# A comparison of maximum shift of a host atom and density of states near the Fermi level across point defects in crystals that contain carbon

Listed below are the maximum shift of a host atom and density of states near the Fermi level of 11 point defects in crystals that contain carbon, each of them calculated at the PBE level with VASP 6.6.1.

| crystal | crystal structure | defect | max. shift of a host atom (Å) | DOS within 0.4 eV of the Fermi level (states/eV per atom) |
|---|---|---|---|---|
| Zr2Hf2C3N | R3m | C-on-N antisite, cell of 32 atoms | 0.0 | 0.157 |
| Hf5Al2C3 | R-3m | C vacancy (site 2 of 2), cell of 29 atoms | 0.1 | 0.360 |
| HfC | P6_3/mmc | Cu interstitial, cell of 33 atoms | 0.1 | 0.113 |
| TaNbC | P3m1 | Ta-on-Nb antisite, cell of 27 atoms | 0.0 | 0.370 |
| LiB2C4 | Cmmm | Li vacancy, cell of 27 atoms | 0.0 | 0.223 |
| Si8GeC3 | Cm | C vacancy (site 2 of 3), cell of 35 atoms | 0.6 | 0.180 |
| TaSi3C4 | P3m1 | Si vacancy (site 2 of 3), cell of 31 atoms | 0.2 | 0.284 |
| YNbC2 | R-3m | Y vacancy, cell of 27 atoms | 0.1 | 0.341 |
| Si2GeSnC2 | P3m1 | C vacancy (next to 1 Si), cell of 23 atoms | 0.1 | 0.247 |
| Zr2CS | P6_3/mmc | Zr-on-C antisite, cell of 32 atoms | 0.4 | 0.332 |
| W2C | P-31m | W interstitial, cell of 28 atoms | 0.8 | 0.470 |

No clear relation between the maximum shift of a host atom and the density of states near the Fermi level emerges from these results.